Using VASP at the PBE level, we calculated the defect formation energy and density of states near the Fermi level of 11 mercury vacancies. The results are tabulated below.

| crystal | crystal structure | defect | defect formation energy (eV) | DOS within 0.4 eV of the Fermi level (states/eV per atom) |
|---|---|---|---|---|
| LiHg | CsCl type | Hg vacancy, cell of 31 atoms | 0.2 | 0.34 |
| Ti3Hg | Pm-3n | Hg vacancy, cell of 31 atoms | 2.9 | 1.26 |
| HgPd | P4/mmm | Hg vacancy, cell of 31 atoms | 0.5 | 0.29 |
| FeHgPt2 | P4/mmm | Hg vacancy, cell of 31 atoms | −0.2 | 0.66 |
| MgHg2N2 | P-3m1 | Hg vacancy, cell of 34 atoms | 0.6 | 0.51 |
| LiHg3 | P6_3/mmc | Hg vacancy, cell of 23 atoms | 0.1 | 0.32 |
| Hg | P6/mmm | Hg vacancy (14-fold site), cell of 26 atoms | 0.1 | 0.18 |
| Hg2PBr | R3m | Hg vacancy (3-fold site), cell of 27 atoms | 1.5 | 0.20 |
| MgHg2 | I4/mmm | Hg vacancy, cell of 26 atoms | 0.3 | 0.35 |
| NaLiHg | P-6m2 | Hg vacancy, cell of 35 atoms | 0.8 | 0.46 |
| Mg5Hg3 | P6_3/mcm | Hg vacancy, cell of 31 atoms | 1.1 | 0.34 |

There is no obvious connection between the defect formation energy and the density of states near the Fermi level of these crystals. Of the crystals listed, the Hg vacancy in Ti3Hg has the highest defect formation energy (2.9 eV) and the Hg vacancy in FeHgPt2 the lowest (−0.2 eV).

The energies below are for neutral defects, taking the pure elements as the source and sink of the exchanged atoms.